## Elastic constant C44, lattice parameter a, density of states near the Fermi level and shear modulus of crystals of the Cu3Au type

For 11 crystals of the Cu3Au type, the elastic constant C44, lattice parameter a, density of states near the Fermi level and shear modulus were calculated at the PBE level using CP2K. The results are collected in the following table.

```
crystal  C44 (GPa)  a (Å)  DOS within 0.2 eV of the Fermi level (states/eV per atom)  shear modulus (GPa)
Ru3Sb        79.18   3.97                                                        1.9                 65.6
LuPd3        77.27   4.09                                                        0.6                 58.6
GaPt3        99.33   3.94                                                        0.7                 84.8
Zn3Au        10.46   3.96                                                        0.3                 13.2
ZrHg3        41.46   4.45                                                        0.9                 26.1
Ti3Hg        60.41   4.14                                                        1.3                 48.6
AlPt3       120.14   3.92                                                        0.7                100.7
Co3Mo       180.40   3.59                                                        0.7                144.6
InPt3        86.34   4.05                                                        0.8                 68.8
PtMo3       170.62   3.98                                                        0.9                115.3
VZn3         84.71   3.83                                                        0.5                 65.0
```

Of all entries, Co3Mo has the highest shear modulus (144.6 GPa) and Zn3Au the lowest (13.2 GPa). Crystals with a higher elastic constant C44 tend to have a higher shear modulus as well.

An exception: VZn3 has a higher elastic constant C44 than Ru3Sb (84.71 GPa and 79.18 GPa), but the shear modulus of VZn3, 65.0 GPa, is lower than that of Ru3Sb, 65.6 GPa. In the series AlPt3 100.7 GPa, GaPt3 84.8 GPa, InPt3 68.8 GPa, one element moves down a group of the periodic table, and the shear modulus falls at each step.